### Calculated formation energy, density and lattice parameter a for crystals of the Cu3Au type

Calculated values only: formation energy, density and lattice parameter a of 19 crystals of the Cu3Au type, obtained with GPAW at the LDA level. The mean atomic mass is not a calculated result. It follows directly from the formula.

| crystal | mean atomic mass (u) | formation energy (eV/atom) | density (g/cm³) | a (Å) |
|---|---|---|---|---|
| Ni3Ru | 69.3 | 0.1466 | 10.6 | 3.5111 |
| YIn3 | 108.3 | -0.5375 | 7.9 | 4.4996 |
| YNi3 | 66.2 | -0.2454 | 8.4 | 3.7441 |
| AuRh3 | 126.4 | 0.2206 | 14.8 | 3.8454 |
| Pt3Sn | 176.0 | -0.3978 | 18.6 | 3.9756 |
| SrBi3 | 178.6 | -0.5065 | 9.9 | 4.9345 |
| YGa3 | 74.5 | -0.6092 | 6.9 | 4.1632 |
| LuIn3 | 129.9 | -0.4208 | 9.8 | 4.4540 |
| AuBi3 | 206.0 | 0.1707 | 13.1 | 4.7124 |
| SnPb3 | 185.1 | 0.0078 | 10.9 | 4.8296 |
| MnNi3 | 57.8 | -0.0337 | 9.3 | 3.4562 |
| Pd3Sn | 109.5 | -0.5373 | 11.9 | 3.9387 |
| Ag3Pt | 129.7 | 0.0098 | 13.8 | 3.9648 |
| LaPb3 | 190.1 | -0.5278 | 11.2 | 4.8258 |
| YPt3 | 168.5 | -1.0184 | 17.1 | 4.0290 |
| TiNi3 | 56.0 | -0.5255 | 8.5 | 3.5203 |
| Al3Ag | 47.2 | 0.0143 | 4.9 | 3.9994 |
| MnPt3 | 160.0 | -0.2088 | 18.8 | 3.8383 |
| ScPt3 | 157.5 | -1.0856 | 17.4 | 3.9196 |

Between ScPt3 (-1.0856 eV/atom) and AuRh3 (0.2206 eV/atom) lies the whole spread of formation energy in this table. For these entries, formation energy and lattice parameter a appear unrelated.